### Band gaps in a set of crystals of space group Cc

Below you'll find band gaps of 6 crystals of space group Cc, as calculated with PW91 in VASP 6.6.1. All calculations start from structures already relaxed with PBEsol. The column for mean atomic mass doesn't depend on the calculations at all, only on the formula.

```
crystal   mean atomic mass (u)  band gap (eV)
Ga4BiSb3                   107          0.000
Hg4SiS6                     93          0.436
Cu2GeSe3                    73          0.000
Cd4SiS6                     61          1.565
Cu2GeS3                     49          0.168
Zn4SiS6                     44          1.711
```

With only one element changing down its group, Zn4SiS6 1.711 eV, Cd4SiS6 1.565 eV, Hg4SiS6 0.436 eV, the band gap falls each time. Crystals with a higher mean atomic mass mostly have a smaller band gap, though not in every case.

Against the tendency, Hg4SiS6 and Cu2GeSe3 stand the other way round in band gap: Hg4SiS6 has the higher mean atomic mass (93 u vs. 73 u), but a band gap of 0.436 eV, which is larger than 0.000 eV. For the 3 entries that contain silicon, the mean band gap comes to 1.237 eV. The remaining crystals average 0.056 eV.